## Volumes per atom of crystals of space group Imm2

For 15 crystals of space group Imm2, the volumes per atom were calculated with PBE using VASP 6.6.1, and the results are collected in the table below. No calculation was needed for the mean atomic mass, which is obtained from the formula.

```
crystal,volume per atom (Å³),mean atomic mass (u)
LiF,10.80,12.97
Be3S2,16.07,18.23
AlN,11.22,20.49
Al2GaN3,11.02,27.62
Al2InN3,12.20,35.13
BAs,13.98,42.87
KCaHfSbO6,13.43,47.54
SnO2,11.38,50.24
AlAs,23.64,50.95
WCl4F2,32.05,51.95
CeO2,13.60,57.37
AgCl,22.07,71.66
GaAs,19.37,72.32
Zn2BeTe3,27.14,87.10
PbSe,41.08,143.09
```

The volume per atom ranges from 10.80 Å³ for LiF to 41.08 Å³ for PbSe. Crystals with a higher mean atomic mass tend to have a larger volume per atom as well, although the trend is not perfect. Compare SnO2 with Be3S2: SnO2 has the higher mean atomic mass (50.24 u against 18.23 u) but the smaller volume per atom (11.38 Å³ against 16.07 Å³). Averaged over the 3 crystals that contain nitrogen, the volume per atom is 11.48 Å³. The remaining crystals average 20.38 Å³.